# Results for crystals of the CsCl type: bulk modulus and lattice parameter a

Each of the 15 crystals of the CsCl type in the table has been treated with LDA in Quantum ESPRESSO, and the bulk modulus and lattice parameter a given there are the results of these calculations.

```json
[
  {"crystal": "LaCd", "bulk modulus (GPa)": 56, "a (Å)": 3.816},
  {"crystal": "ScCd", "bulk modulus (GPa)": 86, "a (Å)": 3.433},
  {"crystal": "ScAg", "bulk modulus (GPa)": 103, "a (Å)": 3.332},
  {"crystal": "MgAu", "bulk modulus (GPa)": 103, "a (Å)": 3.217},
  {"crystal": "ScAu", "bulk modulus (GPa)": 128, "a (Å)": 3.318},
  {"crystal": "ZnAu", "bulk modulus (GPa)": 163, "a (Å)": 3.091},
  {"crystal": "AlPd", "bulk modulus (GPa)": 184, "a (Å)": 3.018},
  {"crystal": "AlNi", "bulk modulus (GPa)": 184, "a (Å)": 2.833},
  {"crystal": "AlPt", "bulk modulus (GPa)": 215, "a (Å)": 3.038},
  {"crystal": "AlRu", "bulk modulus (GPa)": 232, "a (Å)": 2.954},
  {"crystal": "TiTc", "bulk modulus (GPa)": 235, "a (Å)": 3.042},
  {"crystal": "NbMo", "bulk modulus (GPa)": 244, "a (Å)": 3.172},
  {"crystal": "TiRu", "bulk modulus (GPa)": 249, "a (Å)": 3.022},
  {"crystal": "VFe", "bulk modulus (GPa)": 265, "a (Å)": 2.807},
  {"crystal": "RuSi", "bulk modulus (GPa)": 290, "a (Å)": 2.893}
]
```

The lattice parameter a ranges from 2.807 Å for VFe to 3.816 Å for LaCd. The table shows a general tendency for the bulk modulus to decrease with increasing lattice parameter a, even if individual crystals depart from it.

Counter to this trend, the lattice parameter a of NbMo (3.172 Å) is larger than that of AlPd (3.018 Å), and yet the bulk modulus of NbMo (244 GPa) is higher than that of AlPd (184 GPa). Averaged over the 3 crystals that contain scandium, the lattice parameter a is 3.361 Å, whereas the others average 3.075 Å. In the series AlNi 2.833 Å, AlPd 3.018 Å, AlPt 3.038 Å, one element is replaced at each step by the next member down its group, and the lattice parameter a rises each time.